**Table of ionisation energy and band gap for films that contain nitrogen**

The table lists the ionisation energy and band gap of 8 films that contain nitrogen, calculated with PBEsol in CP2K. All calculations use structures relaxed earlier with PBE.

```
crystal          crystal structure                     film  ionisation energy (eV)  band gap (eV)
Ga3AlN4(11-20)                P3m1                    6.4 Å                   5.966            1.9
ZrTiN2O(010)                    Cc                    8.1 Å                   5.880            1.7
ScAlGaN3(11-20)               P3m1                    7.6 Å                   4.202            0.8
GaAlN2(100)                 Pca2_1                    5.5 Å                   5.762            2.2
BN(110)                zinc blende                    5.1 Å                   6.480            2.5
InAlN2(110)                  I-42d                    6.7 Å                   5.303            0.9
Sc2Al5N7(0001)                   –  15 Å, Sc at the surface                   3.650            2.6
ZnGeN2(11-20)                 P3m1                    6.4 Å                   5.439            0.4
```

Across these entries, band gap and ionisation energy vary without a clear connection.